For 19 crystals of three elements, the elastic constant C11 and elastic constant C44 below were calculated with PET-OMat-S in UPET 0.3.1.

```
crystal,C11 (GPa),C44 (GPa)
CoNiMo6 (Pm-3),411,72.27
ZnFe3C (Pm-3m),363,60.23
NdAlO3 (R-3c),355,112.78
YRh3B (Pm-3m),337,80.08
TiAl2Ru3 (P-3m1),321,88.37
NiPtSi (P6_3/mmc),302,71.17
Al2CoNi (I4/mmm),288,126.60
Al2Ni7Sn2 (P-6m2),238,21.16
Al8Pt7Ru (Pm-3m),198,81.78
GaFe2Co (P4/mmm),174,93.19
Zr3Ag4Ge2 (P-62m),169,66.17
VNi2Sn (Heusler),154,56.61
CdCuSb (half-Heusler),103,27.42
La2CuAu (P4/mmm),93,17.65
Cd3SeS2 (I-4m2),78,23.83
Li2GeN2 (I4/mmm),72,4.38
HfWTe8 (P422),57,8.73
Mg7Te5Se2 (R3m),56,10.14
Mg6Te5Se (P31m),56,11.37
```

Al2CoNi has the highest elastic constant C44 in the table, 126.60 GPa. Li2GeN2 has the lowest elastic constant C44, 4.38 GPa. Where the elastic constant C44 is higher, the elastic constant C11 tends to be higher as well. Compare GaFe2Co and ZnFe3C: GaFe2Co has the higher elastic constant C44 (93.19 GPa, 60.23 GPa), but the lower elastic constant C11 (174 GPa, 363 GPa). Likewise, Al2CoNi has a higher elastic constant C44 than CoNiMo6, 126.60 GPa compared with 72.27 GPa, and still its elastic constant C11 is lower, 288 GPa compared with 411 GPa.